The table holds ionisation energy, electron affinity and minimum direct gap for 13 films that contain indium. The values come from PBE calculations run in Quantum ESPRESSO 7.5. Structures had been relaxed with PBEsol before these calculations.

<table>
<tr><th>crystal</th><th>crystal structure</th><th>film</th><th>ionisation energy (eV)</th><th>electron affinity (eV)</th><th>minimum direct gap (eV)</th></tr>
<tr><td>In2BN3(110)</td><td>–</td><td>11 Å, B at the surface</td><td>6.0</td><td>5.82</td><td>0.461</td></tr>
<tr><td>GaInN2(11-20)</td><td>–</td><td>7 Å, Ga at the surface</td><td>5.7</td><td>4.74</td><td>0.911</td></tr>
<tr><td>InN(10-10)</td><td>wurtzite</td><td>6.1 Å</td><td>5.2</td><td>4.53</td><td>0.657</td></tr>
<tr><td>Al2InP3(010)</td><td>Imm2</td><td>17.8 Å</td><td>5.5</td><td>4.48</td><td>1.657</td></tr>
<tr><td>InTlS2(11-20)</td><td>R-3m</td><td>7.7 Å</td><td>5.5</td><td>4.43</td><td>1.050</td></tr>
<tr><td>GaIn2As3(010)</td><td>Cc</td><td>19.0 Å</td><td>4.8</td><td>4.34</td><td>0.494</td></tr>
<tr><td>InP(10-10)</td><td>wurtzite</td><td>14.4 Å</td><td>5.1</td><td>4.16</td><td>0.969</td></tr>
<tr><td>In5As2P3(100)</td><td>I-4m2</td><td>8.4 Å</td><td>5.0</td><td>3.97</td><td>1.074</td></tr>
<tr><td>GaInSbAs(11-20)</td><td>R3m</td><td>8.6 Å</td><td>4.7</td><td>3.91</td><td>0.825</td></tr>
<tr><td>GaInAs2(11-20)</td><td>R3m</td><td>8.3 Å</td><td>4.9</td><td>3.89</td><td>1.034</td></tr>
<tr><td>InSb(110)</td><td>zinc blende</td><td>11.5 Å</td><td>4.5</td><td>3.88</td><td>0.655</td></tr>
<tr><td>GaInSb2(11-20)</td><td>P3m1</td><td>8.9 Å</td><td>4.7</td><td>3.79</td><td>1.143</td></tr>
<tr><td>Al8In2O15(0001)</td><td>–</td><td>11 Å, In at the surface</td><td>4.5</td><td>2.44</td><td>2.064</td></tr>
</table>

Ionisation energy and electron affinity tend to rise together in this table. In5As2P3(100) goes against this: its ionisation energy is higher than that of GaIn2As3(010) (5.0 eV against 4.8 eV), yet its electron affinity is smaller (3.97 eV against 4.34 eV). The mean ionisation energy is 5.6 eV among the 3 crystals that contain nitrogen and 4.9 eV among the rest.